Density and volume per atom across crystals of space group Pmm2

Below are density and volume per atom of 6 crystals of space group Pmm2. None of the values is measured. They were computed in GPAW 26.7.0 with PBEsol. Mean atomic mass is derived from the formula. It is not an output of the calculations.

| crystal | density (g/cm³) | volume per atom (Å³) | mean atomic mass (u) |
|---|---|---|---|
| SiSn2C | 5.764 | 19.987 | 69.38 |
| Ta2Nb2AsP3 | 9.336 | 15.909 | 89.44 |
| CaPbPBr | 4.023 | 36.962 | 89.54 |
| In4BiSbP2 | 5.850 | 30.227 | 106.50 |
| MgZrHf2 | 9.121 | 21.505 | 118.13 |
| PtIr5W6 | 21.191 | 14.753 | 188.27 |

No crystal here exceeds CaPbPBr in volume per atom, at 36.962 Å³. None falls below PtIr5W6, at 14.753 Å³. Sorting by density roughly reverses the order by volume per atom. The crystals with a higher density mostly show a smaller volume per atom. Not every pair fits. For In4BiSbP2, the density is 5.850 g/cm³, higher than the 5.764 g/cm³ of SiSn2C. Its volume per atom of 30.227 Å³ is larger than the 19.987 Å³ of SiSn2C. Mean atomic mass divided by volume per atom gives the density. The mass is in u and the volume in Å³. A factor of 1.6605 converts to g/cm³. By density, SiSn2C and In4BiSbP2 are almost equal, at 5.764 g/cm³ and 5.850 g/cm³. By volume per atom, they are not, at 19.987 Å³ and 30.227 Å³. A mean volume per atom of 27.699 Å³ holds for the 3 crystals that contain phosphorus. The remaining ones average 18.748 Å³.